Calculations with PBE in VASP 6.6.1 gave the distance to the site's neighbours and change in volume per atom of 8 point defects in crystals that contain silicon, which are listed in the table.

| crystal | crystal structure | defect | mean distance to neighbours (Å) | change in volume (%) |
|---|---|---|---|---|
| Si7SnC8 | R3m | 14.3% Ga | 2.007 | 2.4 |
| Al4SiO8 | C2/m | 6.25% N | 2.010 | 1.2 |
| Hf2SiSnO8 | Pmmm | Bi-doped, cell of 36 atoms | 2.249 | 2.1 |
| HfSiC2 | R3m | 14.3% In | 2.317 | 2.9 |
| NiPtSi2 | Pmn2_1 | 12.5% Pd, −3.6% biaxial strain in the (010) plane | 2.649 | 0.9 |
| Ni3PtSi4 | Pmc2_1 | 6.25% Sn | 2.662 | 2.3 |
| ZrTiSi4 | Amm2 | 11.1% Sc | 2.796 | 0.0 |
| Ta3Si | Pm-3n | 25% Bi | 3.015 | 4.3 |

The largest change in volume per atom in the table belonged to Ta3Si with 25% Bi (4.3 %), the smallest to ZrTiSi4 with 11.1% Sc (0.0 %). The change in volume per atom and the distance to the site's neighbours showed no evident connection across these crystals.